## Comparing defect formation energy and density of states near the Fermi level across point defects in crystals that contain tungsten

This table lists the defect formation energy and density of states near the Fermi level of 11 point defects in crystals that contain tungsten. The values were calculated with PBEsol in Quantum ESPRESSO 7.5.

| crystal | crystal structure | defect | defect formation energy (eV) | DOS within 0.4 eV of the Fermi level (states/eV per atom) |
|---|---|---|---|---|
| TaWC2 | Pmm2 | W-on-Ta antisite, cell of 32 atoms | -0.1 | 0.53 |
| Nb2W2C3 | I4/mmm | C vacancy (next to 4 Nb and 2 W), cell of 34 atoms | 0.5 | 0.47 |
| W2C | P-31m | W vacancy, cell of 26 atoms | 2.0 | 0.47 |
| TaWMoP3 | Amm2 | P vacancy (next to 2 Mo and 4 Ta), cell of 29 atoms | 3.6 | 0.45 |
| WMoSi2C4 | P3m1 | Si vacancy (site 2 of 2), cell of 31 atoms | 6.5 | 0.42 |
| WP | WC type | W vacancy, cell of 35 atoms | 1.1 | 0.39 |
| WSiC2 | P3m1 | Si vacancy (site 1 of 2), cell of 31 atoms | 6.0 | 0.39 |
| WB | Cmcm | W vacancy, cell of 27 atoms | 1.4 | 0.36 |
| WSi2 | I4/mmm | Si vacancy, −0.5% biaxial strain in the (001) plane, cell of 26 atoms | 2.1 | 0.33 |
| NbW2CN2 | P-6m2 | W-on-Nb antisite, cell of 24 atoms | 2.1 | 0.32 |
| ZrWC2 | R-3m | Zr-on-W antisite, cell of 28 atoms | -1.6 | 0.30 |

The density of states near the Fermi level ranges from 0.30 states/eV per atom for the Zr-on-W antisite in ZrWC2 to 0.53 states/eV per atom for the W-on-Ta antisite in TaWC2. I could not find a clear trend between the defect formation energy and the density of states near the Fermi level in this table. We consider only neutral defects. Each energy assumes that atoms are exchanged with the pure elements.